Effective hole mass, band gap and effective electron mass across crystals that contain aluminium

We ran PBEsol calculations in SIESTA on 7 crystals that contain aluminium, and what you see in the table are the resulting effective hole mass, band gap and effective electron mass. The structures weren't relaxed again. They had been relaxed with HSE06 before. You get the mean atomic mass straight from the formula, so it isn't a calculated result.

```
crystal               hole mass (mₑ)  mean atomic mass (u)  band gap (eV)  electron mass (mₑ)
Al4Sb2AsP (Cm)                   0.2                    57          0.830                0.33
Zn4AlGaAg2Se8 (Amm2)             0.3                    75          0.907                0.09
Zn2AlAgSe4 (I-42m)               0.3                    73          1.121                0.11
Al4C3 (R-3m)                     0.8                    21          1.211                0.34
AlGa2As2P (Imm2)                 0.2                    58          1.373                0.09
Sr3Al2O6 (I4/mmm)                1.1                    38          1.973                0.53
Ba2TaAlO6 (Fm-3m)                1.1                    58          3.561                0.81
```

Now compare effective electron mass with effective hole mass: crystals with a larger effective electron mass mostly have a larger effective hole mass too. Not every crystal fits, though. Al4Sb2AsP has an effective electron mass of 0.33 mₑ against 0.09 mₑ for Zn4AlGaAg2Se8, but its effective hole mass, at 0.2 mₑ, is smaller than the 0.3 mₑ of Zn4AlGaAg2Se8.